All values in the table below are results of calculations with RPBE in SIESTA 5.4.2. They give the density, net spin moment per atom, lattice parameter b and lattice parameter a of 11 crystals of space group Cmmm.

| crystal | density (g/cm³) | net moment per atom (μB) | b (Å) | a (Å) |
|---|---|---|---|---|
| Co3Rh | 9.48 | 1.5 | 7.25 | 5.190 |
| Co3Pd | 9.40 | 1.4 | 7.34 | 5.214 |
| Co3Ru | 9.52 | 1.4 | 7.30 | 5.195 |
| Co3Ir | 12.45 | 1.4 | 7.24 | 5.206 |
| Co3Cu | 8.68 | 1.3 | 7.20 | 5.061 |
| MgMnF4 | 3.32 | 0.8 | 6.92 | 6.879 |
| VMnO4 | 4.69 | 0.7 | 6.48 | 6.389 |
| NbCrO4 | 5.15 | 0.5 | 6.68 | 6.547 |
| TaCrO4 | 7.31 | 0.5 | 6.67 | 6.540 |
| VCrO4 | 4.63 | 0.5 | 6.47 | 6.389 |
| TiTaO4 | 6.95 | 0.1 | 6.85 | 6.699 |

A larger net spin moment per atom goes, as a rule, with a larger lattice parameter b. A counterexample is provided by VMnO4 and TiTaO4. The net spin moment per atom is 0.7 μB for VMnO4 and 0.1 μB for TiTaO4, so that of VMnO4 is larger. The lattice parameter b is 6.48 Å for VMnO4 and 6.85 Å for TiTaO4, so that of VMnO4 is smaller. Of the crystals listed, 5 contain cobalt. Their mean net spin moment per atom is 1.4 μB, while that of the others is 0.5 μB.

Volumes calculated with RPBE are generally a little larger than measured ones, so that the densities come out slightly low.